For 13 crystals of space group P3m1 we compute the volume per atom, maximum zone-centre phonon frequency without LO shift and formation energy with PET-MAD-S 1.6 in UPET 0.3.1. The table gives the values.

```
crystal,volume per atom (Å³),"max. phonon at Γ, no LO shift (cm⁻¹)",formation energy (eV/atom)
Si6SnPb9,32.37,345.37,0.398
Hg2TeSe,32.69,162.47,-0.219
Al2Ga3InN6,11.72,793.20,-0.852
Cu6TeSe5,20.48,246.13,-0.170
CdSnPbSe3,26.56,158.61,-0.580
RuWC2,12.27,693.14,0.468
ScIn2BN4,13.07,1176.95,-0.376
ZrHfCN,12.36,690.24,-1.402
GaAuSe2,25.51,240.38,-0.255
GaSb2AsP2,30.27,355.25,0.062
ZnCdHgS3,23.60,322.74,-0.660
ZrSi5Ge6,22.49,402.57,0.102
Ga3AlN4,11.14,767.30,-0.916
```

The largest value of the volume per atom belongs to Hg2TeSe (32.69 Å³) and the smallest to Ga3AlN4 (11.14 Å³). The table shows a tendency for the volume per atom to decrease as the maximum zone-centre phonon frequency without LO shift increases. A comparison of Si6SnPb9 and GaAuSe2 runs against this tendency. Si6SnPb9 has the higher maximum zone-centre phonon frequency without LO shift of the two (345.37 cm⁻¹ against 240.38 cm⁻¹), while its volume per atom (32.37 Å³) is larger than that of GaAuSe2 (25.51 Å³). Grouping the 4 crystals that contain nitrogen gives a mean volume per atom of 12.07 Å³. Outside this group the mean is 25.14 Å³.